## Computed density of states near the Fermi level and density across crystals that contain zirconium

Set: 15 crystals that contain zirconium. Quantities: density of states near the Fermi level and density. Source: revPBE calculations in GPAW 26.7.0.

| crystal | DOS within 0.2 eV of the Fermi level (states/eV per atom) | density (g/cm³) |
|---|---|---|
| ZrTi3N4 (Pm-3m) | 0.44 | 5.8 |
| Zr4CN3 (Pm-3m) | 0.30 | 7.0 |
| ZrS (NiAs type) | 0.42 | 5.7 |
| ZrTe (NiAs type) | 0.40 | 7.5 |
| ZrCu (CsCl type) | 1.23 | 7.2 |
| ZrN (rock salt) | 0.34 | 7.2 |
| ZrWC2 (P-6m2) | 0.67 | 10.4 |
| Zr4Cu3Ir (P4/mmm) | 1.04 | 8.7 |
| ZrSe (NiAs type) | 0.38 | 7.0 |
| ZrZn2Al (P4/mmm) | 0.34 | 6.0 |
| ZrH (P4_2/mmc) | 0.54 | 5.8 |
| ZrAs (zinc blende) | 0.72 | 4.9 |
| ZrMoN2 (P-6m2) | 0.59 | 8.1 |
| ZrMoC2 (P4/mmm) | 0.44 | 7.5 |
| ZrZnAgC2 (I-4m2) | 0.44 | 4.9 |

One element changes down a group: ZrS 5.7 g/cm³, ZrSe 7.0 g/cm³, ZrTe 7.5 g/cm³. The density rises at each step. The density gives no useful guide to the density of states near the Fermi level for these crystals.